# Lattice parameter a, maximum zone-centre phonon frequency without LO shift and minimum direct gap of crystals with the rutile structure

For 6 crystals with the rutile structure, we worked out the lattice parameter a, maximum zone-centre phonon frequency without LO shift and minimum direct gap. The method was LDA, and the program was SIESTA. The table shows the values.

\begin{tabular}{lrrr}
\hline
crystal & a (Å) & max. phonon at Γ, no LO shift (cm⁻¹) & minimum direct gap (eV) \\
\hline
MgF2 & 4.56 & 522.24 & 6.9 \\
SiO2 & 4.15 & 952.70 & 5.7 \\
Li2O & 4.23 & 736.24 & 3.5 \\
NiF2 & 4.55 & 515.03 & 0.8 \\
Na2O & 5.14 & 371.65 & 1.1 \\
ZnF2 & 4.62 & 545.72 & 3.9 \\
\hline
\end{tabular}

Na2O has the largest lattice parameter a in the table, at 5.14 Å. SiO2 has the smallest lattice parameter a, at 4.15 Å. There is a trend in the table. Crystals with a higher maximum zone-centre phonon frequency without LO shift tend to have a smaller lattice parameter a. ZnF2 does not fit the trend when compared with NiF2. It has the higher maximum zone-centre phonon frequency without LO shift of the two (545.72 cm⁻¹ and 515.03 cm⁻¹). However, its lattice parameter a is larger (4.62 Å and 4.55 Å).